A computational survey of mean nearest-neighbour distance and surface energy in films that contain niobium

For 17 films that contain niobium, the table lists the mean nearest-neighbour distance and surface energy as computed with PET-MAD-S 1.6. I ran all calculations in UPET.

| crystal | crystal structure | film | mean nearest-neighbour distance (Å) | surface energy (J/m²) |
|---|---|---|---|---|
| Nb2WMo2(0001) | R-3m | 13.8 Å | 2.67 | 3.23 |
| Nb2AsP(010) | Pc | 9.6 Å | 2.51 | 1.93 |
| Ta3NbN4(100) | Imm2 | 5.9 Å | 2.10 | 3.34 |
| NbSiC2(11-20) | P6_3mc | 8.0 Å | 1.90 | 2.01 |
| Hf2TaNbC4(110) | P4/mmm | 4.6 Å | 2.19 | 1.89 |
| NbW2(100) | I4/mmm | 8.0 Å | 2.66 | 3.57 |
| NbCrC2(11-20) | P-6m2 | 5.8 Å | 1.97 | 2.90 |
| HfNbC2(11-20) | P-6m2 | 8.0 Å | 2.16 | 3.60 |
| Nb2CS(11-20) | P6_3/mmc | 6.5 Å | 2.23 | 2.03 |
| Ta2NbC3(001) | Immm | 4.7 Å | 2.19 | 3.90 |
| TaNb3Ru4(010) | Cmmm | 18.0 Å | 2.64 | 2.99 |
| TaNbN2(100) | Imm2 | 8.9 Å | 2.14 | 3.37 |
| TaNbC2(10-10) | R-3m | 4.6 Å | 2.05 | 3.80 |
| NbMoN2(11-20) | P3m1 | 4.4 Å | 2.07 | 2.75 |
| Ti2Ta2Nb2C3(001) | C2/m | 14.5 Å | 2.14 | 2.52 |
| NbW(010) | Cmmm | 9.1 Å | 2.72 | 2.81 |
| NbN(11-20) | WC type | 7.3 Å | 2.15 | 3.31 |

Within this table, the mean nearest-neighbour distance and the surface energy appear to be unrelated. NbW(010) shows the largest mean nearest-neighbour distance in the table, 2.72 Å, while NbSiC2(11-20) shows the smallest, 1.90 Å. Although the mean nearest-neighbour distance of HfNbC2(11-20) (2.16 Å) is close to that of Ti2Ta2Nb2C3(001) (2.14 Å), their surface energies differ markedly, at 3.60 J/m² and 2.52 J/m².